# Crystals that contain oxygen: calculated longitudinal speed of sound and maximum zone-centre phonon frequency without LO shift

The table lists the longitudinal speed of sound and maximum zone-centre phonon frequency without LO shift of 12 crystals that contain oxygen, as calculated with MACE-MPA-0 in MACE 0.3.16. The mean atomic mass is included for reference and follows from the formula rather than from the calculations.

```
crystal,structure,mean atomic mass (u),longitudinal speed of sound (km/s),"max. phonon at Γ, no LO shift (cm⁻¹)"
MgTiO3,C2/m,24,7.4,813
InFeH2O4,Pm,30,6.4,2678
TiZnO3,C2/m,32,6.1,791
InCuSi2O6,R3,33,6.9,725
AlRuO3,cubic perovskite,35,7.0,755
SrRuO3,C2/m,47,4.8,639
WSnO5,Pmn2_1,55,6.1,857
Hf2GeSnO8,Cmmm,56,6.4,750
Ba2RuSnO6,P4/mmm,59,5.9,621
Ba2La2CuO6,I4/mmm,65,4.9,610
ScInBi2O6,R-3,67,4.6,597
LiLa3Au2O6,C2/m,76,4.2,597
```

The longitudinal speed of sound ranges from 4.2 km/s for LiLa3Au2O6 to 7.4 km/s for MgTiO3. A tendency is seen for the mean atomic mass to fall as the longitudinal speed of sound rises: a higher longitudinal speed of sound mostly goes with a lower mean atomic mass. Against the trend, a higher longitudinal speed of sound is found for AlRuO3 than for InFeH2O4 (7.0 km/s and 6.4 km/s), whereas the mean atomic mass of AlRuO3 is higher: 35 u, compared with 30 u.

No conclusion can be drawn from such calculations as to whether each of these crystals can be made, and some have been described only on paper.